Effective electron mass and mean nearest-neighbour distance of crystals of space group Cm that contain sulfur

Here are 9 crystals of space group Cm that contain sulfur with their effective electron mass and mean nearest-neighbour distance. The values come from r2SCAN calculations run in the unnamed plane-wave code.

```
crystal,electron mass (mₑ),mean nearest-neighbour distance (Å)
Zn2AlAgSe3S,0.161,2.3688
Zn3Cd2Se2S3,0.149,2.3965
Zn4Cd2TeSe2S3,0.142,2.4323
CaMg2ZnCd2S6,0.244,2.4480
Mg4ZnHgSe2S4,0.244,2.4501
Na2LiTaSe3S,1.688,2.4843
Cd6TeSe2S3,0.120,2.6004
Sn4Se5S3,0.355,2.6418
In4Te5S,0.147,2.6791
```

Within this table, knowing the mean nearest-neighbour distance doesn't help much in guessing the effective electron mass. Na2LiTaSe3S has the largest effective electron mass in the table at 1.688 mₑ, and Cd6TeSe2S3 the smallest at 0.120 mₑ.

Whether all of these crystals can be made is not something these calculations show. A few exist only on paper.